Crystals of space group I-4m2 that contain sulfur: band gap and mean nearest-neighbour distance

Values of band gap and mean nearest-neighbour distance are given for 18 crystals of space group I-4m2 that contain sulfur. All were obtained from r2SCAN calculations performed with the unnamed plane-wave code.

```
crystal,band gap (eV),mean nearest-neighbour distance (Å)
GeBi2Te2S2,0.00,2.89
In2GeTe2S2,0.00,2.77
GeBiSbS4,0.00,2.70
GeSb2S4,0.00,2.70
Hg5Se2S3,0.00,2.60
Zn3Hg2SeS4,0.71,2.42
Cd5TeS4,0.91,2.58
Cd3TeS2,0.99,2.61
HfTiSi2S8,1.07,2.19
Cd5Se2S3,1.26,2.58
Al2CuAsS2,1.31,2.33
Cd3SeS2,1.31,2.57
ZnCd2Se2S,1.32,2.51
Zn3TeS2,1.67,2.41
MgCd2Se2S,1.85,2.56
MnS,2.15,2.40
Zn5Se2S3,2.23,2.37
Zn3Be2SeS4,3.33,2.25
```

For Zn5Se2S3 2.23 eV, Cd5Se2S3 1.26 eV, Hg5Se2S3 0.00 eV, which differ only in one element taken from successive periods of the same group, the band gap decreases steadily. Crystals with a larger mean nearest-neighbour distance generally have a smaller band gap.

Although MgCd2Se2S has a larger mean nearest-neighbour distance than HfTiSi2S8 (2.56 Å and 2.19 Å), its band gap of 1.85 eV is larger than the 1.07 eV of HfTiSi2S8. Cd5Se2S3 and Zn3Hg2SeS4 also run counter to the tendency. Although Cd5Se2S3 has the larger mean nearest-neighbour distance, at 2.58 Å compared with 2.42 Å, its band gap of 1.26 eV is larger than the 0.71 eV of Zn3Hg2SeS4. Among the crystals, the 4 that contain germanium average 0.00 eV in band gap, against 1.44 eV for the remainder. Zn3Hg2SeS4 and MnS differ little in mean nearest-neighbour distance, 2.42 Å compared with 2.40 Å, but considerably in band gap, 0.71 eV compared with 2.15 eV. Whether each of these crystals can be prepared is not determined by such calculations. Some are known only as theoretical structures.